Crystals that contain fluorine: volume per atom and band gap

The table below gives the volume per atom and band gap of 6 crystals that contain fluorine, calculated with WC in ABINIT. As is usual for WC, the band gaps given here are likely to be smaller than those measured.

| crystal | volume per atom (Å³) | band gap (eV) |
|---|---|---|
| KF (rock salt) | 18.937 | 6.2 |
| PbF2 (fluorite) | 17.113 | 4.3 |
| BaHgF4 (R-3m) | 16.845 | 2.2 |
| KSrCO3F (P-6m2) | 15.900 | 4.3 |
| SrF2 (fluorite) | 15.880 | 7.1 |
| CdF2 (fluorite) | 13.001 | 2.9 |

The band gap ranges from 2.2 eV for BaHgF4 to 7.1 eV for SrF2. In this table the volume per atom and the band gap show no clear relation. Compare KSrCO3F and SrF2: the volume per atom differs little (15.900 Å³ against 15.880 Å³), while the band gap differs markedly (4.3 eV against 7.1 eV).